### Computed electron affinity, band gap and ionisation energy: sheets that contain selenium

For this exercise we took 9 sheets that contain selenium and calculated their electron affinity, band gap and ionisation energy with PBE+rVV10L, using VASP. The results are in the table. We did not relax the structures in this step. They had already been relaxed with PBE+D3(BJ).

| crystal | form | electron affinity (eV) | band gap (eV) | ionisation energy (eV) |
|---|---|---|---|---|
| ZrSe2 | single layer | 5.17 | 0.357 | 5.5 |
| HfSe2 | 2 layers | 5.07 | 0.394 | 5.5 |
| BiSbTe2Se | 2 layers | 4.52 | 0.419 | 4.9 |
| Hf2Se3S | 3 layers | 5.15 | 0.421 | 5.6 |
| WTeSe | 4 layers | 3.52 | 0.599 | 4.1 |
| SnSe2 | 2 layers | 5.32 | 0.633 | 6.0 |
| Sb2Se3 | 2 layers | 4.28 | 0.708 | 5.0 |
| HfSeS | single layer | 5.03 | 0.714 | 5.7 |
| GaInSe2 | 2 layers | 4.41 | 1.161 | 5.6 |

As a rule, a higher ionisation energy went along with a larger electron affinity in this table. The rule was a tendency, and it had exceptions. Not all crystals followed this. Compared with ZrSe2, HfSeS had a higher ionisation energy, 5.7 eV against 5.5 eV, and still a smaller electron affinity, 5.03 eV against 5.17 eV. The highest ionisation energy in the table belonged to SnSe2, with 6.0 eV, and the lowest to WTeSe, with 4.1 eV.